**Table of films with (110) faces with work function, density of states near the Fermi level and surface energy**

What follows is a table of 12 films with (110) faces. The work function, density of states near the Fermi level and surface energy in it were calculated at the r2SCAN+D3(BJ) level with the unnamed code.

| crystal | crystal structure | film | work function (eV) | DOS within 0.2 eV of the Fermi level (states/eV per atom) | surface energy (J/m²) |
|---|---|---|---|---|---|
| TaC(110) | rock salt | 14.1 Å | 3.99 | 0.4 | 3.9 |
| TiMoN(110) | I4_1md | 4.4 Å | 3.61 | 0.9 | 3.3 |
| TiSi2(110) | Fddd | 6.2 Å | 4.89 | 0.4 | 2.5 |
| TiAlCu2(110) | Heusler | 8.4 Å | 4.63 | 0.6 | 2.4 |
| TaNbC2(110) | P4/mmm | 4.5 Å | 3.25 | 0.4 | 2.2 |
| Ti4Al5Ag(110) | P4/mmm | 8.0 Å | 4.23 | 0.8 | 2.0 |
| Zr4AgAu(110) | P4/mmm | 4.6 Å | 4.00 | 1.2 | 2.0 |
| IrO2(110) | rutile | 6.3 Å | 5.99 | 0.6 | 2.0 |
| HfCd(110) | P4/nmm | 8.6 Å | 3.76 | 0.7 | 1.8 |
| LaSe(110) | rock salt | 17.0 Å | 2.31 | 0.7 | 1.2 |
| LiAl(110) | Fd-3m | 11.2 Å | 4.10 | 0.2 | 1.0 |
| LiAg(110) | CsCl type | 8.9 Å | 3.40 | 0.3 | 1.0 |

The density of states near the Fermi level ranges from 0.2 states/eV per atom for LiAl(110) up to 1.2 states/eV per atom for Zr4AgAu(110). Surface energy and density of states near the Fermi level don't seem to be connected in any obvious way here.